## Table of band gaps for crystals that contain oxygen

The table below lists the band gaps of 15 crystals that contain oxygen, calculated with LDA in FLEUR. The crystal structures were relaxed beforehand with r2SCAN, a different method from the one used for these calculations. Unlike the other columns, the mean atomic mass comes straight from the formula and not from the calculations.

```
crystal	band gap (eV)	mean atomic mass (u)
Cd2PbO4 (Pbam)	0.0	71
MgCoO2 (R-3m)	0.0	29
Au2O (Pn-3m)	0.0	137
In2TeO2 (I4/mmm)	0.0	78
Ti3WO8 (C2/m)	0.0	38
Ca2CoWO6 (Fm-3m)	0.0	42
MgCdO2 (P4/mmm)	0.3	42
GaInCu2O4 (P-3m1)	0.5	47
Ca4Sb2O (I4/mmm)	0.9	60
NaSbO3 (Cmcm)	1.1	39
ZnSnO3 (R32)	1.2	46
GaInO3 (R3c)	1.7	47
TiO2 (I4_1/amd)	2.0	27
Sr2HfTiO6 (I4/m)	2.6	50
BaSrHf2O6 (P4/mmm)	3.6	68
```

If you sort the crystals by band gap, the mean atomic mass column shows no clear pattern.